# Formation energy, band gap and density of crystals that contain selenium

Each row of the table is one of 9 crystals that contain selenium, and the columns give its formation energy, band gap and density. The numbers were calculated in CP2K with rev-vdW-DF2.

```
crystal,structure,formation energy (eV/atom),band gap (eV),density (g/cm³)
HfMoTe3Se,P3m1,-0.602,0.00,7.43
Pb5Te4Se,I4/mmm,-0.505,0.46,7.72
W2Se3S,P-6m2,-0.655,0.59,8.73
TaNb2MoSe8,Pmm2,-0.799,0.00,6.83
HfTaSe4,P-6m2,-1.017,0.00,8.06
Mo2SeS3,Pmm2,-0.939,0.81,5.38
WSeS,Pm,-0.769,0.94,8.34
Ge2Sn2TeSe4S3,P3m1,-0.212,0.00,5.24
MoSe2,R3m,-0.655,0.86,6.73
```

Averaging the band gap over the 3 crystals that contain tellurium gives 0.15 eV. The same average over the other crystals gives 0.53 eV. In this table the band gap and the density show no clear relation. These results do not establish that every crystal in the set can be made, and some of them exist only on paper.